We calculated Fermi velocity and net spin moment per atom for 7 crystals of four elements. The method was PBE. The program was FLEUR. The results are listed below. The column of mean atomic mass comes from the chemical formula alone.

```
crystal	mean Fermi velocity (×10⁵ m/s)	mean atomic mass (u)	net moment per atom (μB)
EuCdTeS (R3m)	1.24	106	1.745
FeCoNiPb (F-43m)	2.02	95	1.109
FeCoAgPb (F-43m)	2.97	107	1.081
CoNiPCl (P3m1)	3.02	46	0.485
EuSnSbN (P3m1)	3.42	102	1.744
AlCoRuGe (P4mm)	4.28	65	0.098
FeCoCuPb (F-43m)	4.28	96	1.006
```

The net spin moment per atom ranges from 0.098 μB for AlCoRuGe to 1.745 μB for EuCdTeS. A larger net spin moment per atom tends to go with a lower Fermi velocity. EuSnSbN and FeCoAgPb are one exception to this. The net spin moment per atom of EuSnSbN is larger (1.744 μB against 1.081 μB). Its Fermi velocity is higher (3.42 ×10⁵ m/s against 2.97 ×10⁵ m/s). EuCdTeS and EuSnSbN share almost the same net spin moment per atom: 1.745 μB against 1.744 μB. Their Fermi velocity differs clearly: 1.24 ×10⁵ m/s against 3.42 ×10⁵ m/s.